**Computed values of heat capacity at 300 K, entropy at 298 K and elastic constant C44 for crystals that contain magnesium**

The following table holds calculated heat capacity at 300 K, entropy at 298 K and elastic constant C44 for 16 crystals that contain magnesium. The calculations used PET-OMAD-S and were run in UPET.

| crystal | structure | isobaric heat capacity at 300 K (J/(K·mol of atoms)) | entropy at 298 K (J/(K·mol of atoms)) | C44 (GPa) |
|---|---|---|---|---|
| Mg2FeH6 | Fm-3m | 13 | 11 | 57.31 |
| MgSc3B8 | P6/mmm | 16 | 11 | 142.58 |
| MgZnO2 | P-4m2 | 19 | 19 | 65.12 |
| RbMgF3 | cubic perovskite | 23 | 26 | 47.68 |
| MgNiAs | half-Heusler | 24 | 30 | 44.90 |
| MgSiSe3 | R-3 | 23 | 31 | 26.50 |
| LiMgSb | half-Heusler | 23 | 32 | 27.96 |
| MgCuSb | half-Heusler | 24 | 35 | 44.69 |
| Mg2PI | R-3m | 24 | 35 | 15.48 |
| MgGeSe3 | R-3 | 24 | 35 | 18.63 |
| MgPdSb | half-Heusler | 24 | 36 | 31.43 |
| MgAg | CsCl type | 25 | 38 | 51.66 |
| MgCdSe2 | R-3m | 25 | 40 | 35.13 |
| MgTe2 | Pa-3 | 24 | 41 | 23.86 |
| SrMg | CsCl type | 25 | 44 | 19.10 |
| MgTl | CsCl type | 26 | 48 | 10.07 |

A higher elastic constant C44 is, for the most part, accompanied by a lower entropy at 298 K. MgAg and MgSiSe3 depart from this pattern. The elastic constant C44 is higher for MgAg (51.66 GPa) than for MgSiSe3 (26.50 GPa), yet the entropy at 298 K of MgAg, at 38 J/(K·mol of atoms), is higher than the 31 J/(K·mol of atoms) found for MgSiSe3. Of the crystals in the table, MgSc3B8 has the highest elastic constant C44, 142.58 GPa, and MgTl the lowest elastic constant C44, 10.07 GPa.